### A table of crystals that contain neodymium with their net spin moment per atom and formation energy

Below are 11 crystals that contain neodymium. Their net spin moment per atom and formation energy come from PBEsol calculations carried out in VASP.

| crystal | structure | net moment per atom (μB) | formation energy (eV/atom) |
|---|---|---|---|
| LaNd3Zr4O14 | R-3m | 0.4 | −3.56 |
| NdAlO3 | cubic perovskite | 0.6 | −3.34 |
| Nd2SeO2 | P-3m1 | 1.2 | −3.03 |
| Nd2CrFeO6 | P4/mmm | 1.2 | −2.55 |
| LaNd3S4 | Pm-3m | 1.4 | −2.25 |
| NaNdSO | P4/nmm | 0.8 | −2.22 |
| Nd2FeRhO6 | P4/mmm | 1.0 | −2.12 |
| Nd2FeIrO6 | P4/mmm | 1.0 | −2.03 |
| NdPt3 | Cu3Au type | 0.7 | −0.81 |
| NdMo6Se8 | R-3 | 0.2 | −0.77 |
| NdAu2Sn2 | I4/mmm | 0.7 | −0.53 |

Knowing the net spin moment per atom of a crystal in this table says little about its formation energy. Among these crystals, LaNd3Zr4O14 has the lowest formation energy, −3.56 eV/atom, while that of NdAu2Sn2 is highest, −0.53 eV/atom.